Point defects in crystals that contain sulfur: gap between filled and empty levels, defect formation energy and maximum shift of a host atom

Here we look at 20 point defects in crystals that contain sulfur. For each one, the table gives the gap between filled and empty levels, defect formation energy and maximum shift of a host atom, calculated with PBE+D3(BJ) using VASP.

```
crystal     crystal structure                                             defect  gap between filled and empty levels (eV)  defect formation energy (eV)  max. shift of a host atom (Å)
Zr2Hf3S10               P-3m1         Hf vacancy (site 2 of 2), cell of 44 atoms                                     0.628                          7.33                          0.948
WMo3S8                  P-6m2                        W vacancy, cell of 47 atoms                                     0.000                          6.43                          0.077
W2Mo2SeS7                  Cm   Se-on-W antisite (next to 6 S), cell of 24 atoms                                     0.064                          6.01                          0.124
WMoSe2S2                P-6m2                Se-on-Mo antisite, cell of 24 atoms                                     0.000                          5.38                          0.458
ZrHf3S8                 P-3m1          S vacancy (site 1 of 4), cell of 35 atoms                                     0.000                          4.08                          0.338
GeSnSe3S                 P3m1                       Sn vacancy, cell of 23 atoms                                     0.091                          2.74                          1.068
Hf2TiS6                 P-3m1          S vacancy (site 2 of 3), cell of 35 atoms                                     0.000                          2.61                          0.271
Hf2Pt2SeS7                 Cm          S vacancy (site 3 of 7), cell of 23 atoms                                     0.373                          1.94                          0.655
W2MoS6                     Cm                   O interstitial, cell of 28 atoms                                     0.821                          1.89                          0.803
Sb2SeSI2               Pmn2_1                 Sb-on-S antisite, cell of 24 atoms                                     0.000                          1.71                          0.212
WS2                  P6_3/mmc                   H interstitial, cell of 25 atoms                                     0.000                          1.67                          0.086
Sn4SeS7                    Pm          S vacancy (site 7 of 7), cell of 23 atoms                                     0.428                          1.66                          0.685
BiSb3Te4S2                R3m         S vacancy (next to 3 Sb), cell of 29 atoms                                     0.042                          1.66                          0.114
Sn2Se3S                  P3m1                        S vacancy, cell of 23 atoms                                     0.322                          1.59                          0.655
Mo4TeSeS6                P3m1                  Se interstitial, cell of 37 atoms                                     0.000                          1.51                          1.487
Hf3Se2S4                P-3m1                   H interstitial, cell of 37 atoms                                     0.000                          0.78                          0.108
In4Se3S                  P3m1   S-on-Se antisite (site 1 of 3), cell of 32 atoms                                     0.453                         -0.22                          0.034
Mo2Se3S                  P3m1                  Li interstitial, cell of 25 atoms                                     0.000                         -0.72                          0.075
ZrHfSeS3                 P3m1                   O interstitial, cell of 25 atoms                                     0.444                         -1.29                          0.976
Ti2Sn2SeS7               P3m1  Ti-on-Sn antisite (site 1 of 2), cell of 36 atoms                                     0.000                         -2.12                          0.164
```

- The defect formation energy and the maximum shift of a host atom show no clear connection in these results.
- Of all the crystals in the table, the Hf vacancy in Zr2Hf3S10 has the highest defect formation energy, at 7.33 eV, and the Ti-on-Sn antisite in Ti2Sn2SeS7 has the lowest defect formation energy, at -2.12 eV.
- On average, the defect formation energy is 4.28 eV for the 5 crystals that contain tungsten and 1.55 eV for all the others.
- The H interstitial in WS2 and the S vacancy in Sn4SeS7 have nearly the same defect formation energy, 1.67 eV and 1.66 eV, but their maximum shift of a host atom differs clearly: 0.086 Å against 0.685 Å.